# Calculated minimum direct gaps for crystals of space group Pmc2_1 that contain nitrogen

Here we list minimum direct gaps for 6 crystals of space group Pmc2_1 that contain nitrogen. The calculations used PBEsol and were run in GPAW. Structure relaxation was done with r2SCAN prior to the calculations listed here. Mean atomic mass comes from the chemical formula, not from the calculations.

| crystal | mean atomic mass (u) | minimum direct gap (eV) |
|---|---|---|
| ZnGaNO | 41.3 | 1.177 |
| ZnAlNO | 30.6 | 2.327 |
| ZnInNO | 52.6 | 0.160 |
| InAlN2 | 42.5 | 1.336 |
| AlBN2 | 16.5 | 4.616 |
| GaAlN2 | 31.2 | 3.011 |

As a rule of thumb, a higher mean atomic mass comes with a smaller minimum direct gap in this table. Some crystals do not follow it. One exception is InAlN2. It has a higher mean atomic mass than ZnGaNO (42.5 u against 41.3 u), but its minimum direct gap is larger (1.336 eV against 1.177 eV). The minimum direct gap decreases step by step down the group: ZnAlNO 2.327 eV, ZnGaNO 1.177 eV, ZnInNO 0.160 eV. The 3 crystals that contain oxygen have a mean minimum direct gap of 1.221 eV. The others have a mean of 2.988 eV. The largest minimum direct gap belongs to AlBN2 (4.616 eV). The smallest minimum direct gap belongs to ZnInNO (0.160 eV).